Mean nearest-neighbour distance and work function of films with (001) faces that contain silicon: calculated values

Calculated values of the mean nearest-neighbour distance and work function are reported here for 10 films with (001) faces that contain silicon. All calculations were carried out in GPAW at the LDA level.

```
crystal         crystal structure                     film  mean nearest-neighbour distance (Å)  work function (eV)
Nb2V3Si10(001)                  –  10 Å, Nb at the surface                                2.472                3.97
Ta2V3Si10(001)                  –  10 Å, Ta at the surface                                2.468                4.14
Si(001)                  I4_1/amd                    5.3 Å                                2.379                4.17
HfSi(001)                    Pnma                    7.8 Å                                2.517                4.26
NbSi2(001)                 I4/mmm                   16.3 Å                                2.575                4.37
VSi2(001)                       –   10 Å, V at the surface                                2.430                4.41
MoSi2(001)                 I4/mmm                   15.6 Å                                2.541                4.61
SiC(001)                rock salt                   12.2 Å                                2.004                4.80
Co2SiGe(001)                 P2_1                   17.8 Å                                2.282                4.82
MoSiAs(001)                     –   8 Å, As at the surface                                2.595                4.92
```

- The work function ranges from 3.97 eV for Nb2V3Si10(001) to 4.92 eV for MoSiAs(001).
- The mean nearest-neighbour distance does not follow the work function in any clear way here.
- The mean work function is 4.17 eV for the 3 crystals that contain vanadium and 4.56 eV for all others.